Here are 12 crystals that contain nitrogen with their formation energy, elastic constant C13, shear modulus and minimum optical phonon frequency, calculated with PET-MAD-S 1.6 using UPET.

| crystal | structure | formation energy (eV/atom) | C13 (GPa) | shear modulus (GPa) | min. optical phonon at Γ (cm⁻¹) |
|---|---|---|---|---|---|
| Ta2W3CN4 | I4/mmm | −0.3764 | 204.4 | 104.54 | −61.0 |
| Hf2Mo2C3N | R3m | −0.7208 | 185.1 | 127.27 | 76.3 |
| Zr2Mo2C3N | R-3m | −0.5608 | 179.4 | 110.42 | 74.5 |
| TaMo2CN2 | P3m1 | −0.5886 | 134.0 | 161.80 | 126.7 |
| ScBN2 | P4/mmm | −0.0962 | 130.9 | 136.24 | −723.5 |
| TaNbN2 | P4/mmm | −1.0638 | 110.6 | 74.41 | −313.7 |
| Al5GaP2N4 | P3m1 | −0.9739 | 99.6 | 74.63 | 71.7 |
| ZrTaNb2N4 | P-6m2 | −1.4788 | 89.5 | 178.30 | 100.5 |
| YSc4N5 | I4/m | −2.1357 | 78.8 | 151.41 | 205.4 |
| GaAlN2 | R3m | −1.1545 | 77.2 | 121.77 | 186.7 |
| Hf2TiC2N | I4mm | −1.4140 | 70.8 | 173.89 | 115.8 |
| In6SbAs3N2 | P3m1 | −0.0232 | 43.2 | 24.81 | 26.6 |

In6SbAs3N2 has the highest formation energy in the table, at −0.0232 eV/atom, and YSc4N5 the lowest, at −2.1357 eV/atom. There is a tendency for a higher formation energy to come with a lower minimum optical phonon frequency.

Compare Zr2Mo2C3N with TaNbN2. The formation energy of Zr2Mo2C3N is higher (−0.5608 eV/atom against −1.0638 eV/atom), and still its minimum optical phonon frequency of 74.5 cm⁻¹ is higher than that of TaNbN2, which is −313.7 cm⁻¹. Likewise, TaMo2CN2 has a higher formation energy than Al5GaP2N4, −0.5886 eV/atom against −0.9739 eV/atom, but a higher minimum optical phonon frequency, 126.7 cm⁻¹ against 71.7 cm⁻¹. About the phonon table: frequencies shown with a minus sign are imaginary, so the structure they belong to is not stable as given.